**The elastic constant C33 and elastic constant C44 of selected crystals of space group R3m, as calculated**

What follows is a table of elastic constant C33 and elastic constant C44 for 11 crystals of space group R3m, computed with SevenNet at the SevenNet-l3i5 level.

| crystal | C33 (GPa) | C44 (GPa) |
|---|---|---|
| Hg5Te4S | 60.37 | 10 |
| GaInSb2 | 51.98 | 13 |
| GeSnTeSe | 34.45 | 15 |
| Zn5Cd2SeS6 | 116.93 | 18 |
| MgZn4S5 | 118.99 | 22 |
| AlBSbAs | 132.78 | 27 |
| Al5AsP4 | 153.82 | 34 |
| In2CO | 147.44 | 38 |
| Ga2CO | 172.07 | 53 |
| Al2CO | 224.88 | 61 |
| TaNbSiC | 277.47 | 114 |

Looking at the elastic constant C44 and the elastic constant C33 side by side, the two tend to increase together: a higher elastic constant C44 mostly comes with a higher elastic constant C33. One departure from this trend is GeSnTeSe: its elastic constant C44 of 15 GPa is higher than that of Hg5Te4S (10 GPa), yet its elastic constant C33, 34.45 GPa, is lower than the 60.37 GPa of Hg5Te4S. Splitting the table into the 4 crystals that contain carbon and all others gives mean elastic constants C44 of 66 GPa and 20 GPa, respectively. The elastic constant C44 decreases throughout the series Al2CO 61 GPa, Ga2CO 53 GPa, In2CO 38 GPa, in which only one element changes, going down its group.